Computed band gap and effective electron mass for crystals that contain oxygen

The following 10 crystals that contain oxygen are shown with band gap and effective electron mass. The calculations used revPBE and were run in SIESTA. The crystal structures used here were relaxed beforehand with LDA.

| crystal | band gap (eV) | electron mass (mₑ) |
|---|---|---|
| Zr2GeO6 (Immm) | 0.9 | 0.53 |
| Ga3InCu4O8 (C2/m) | 1.0 | 0.47 |
| AlInO3 (R32) | 2.8 | 0.28 |
| Sr3MgPtO6 (R-3c) | 2.9 | 2.92 |
| Ba3ZrHf2O9 (P4/mmm) | 3.4 | 0.50 |
| Zr2HfO6 (Immm) | 3.5 | 0.82 |
| Mg2Sc2AlGaO8 (Pm) | 4.0 | 0.47 |
| LuAlO3 (R32) | 4.4 | 0.43 |
| AlGaO3 (R32) | 4.5 | 0.33 |
| ScAlO3 (R32) | 4.5 | 1.85 |

Knowing the band gap of a crystal here says little about its effective electron mass. Averaged over the 5 crystals that contain aluminium, the band gap is 4.0 eV. For the others it is 2.3 eV.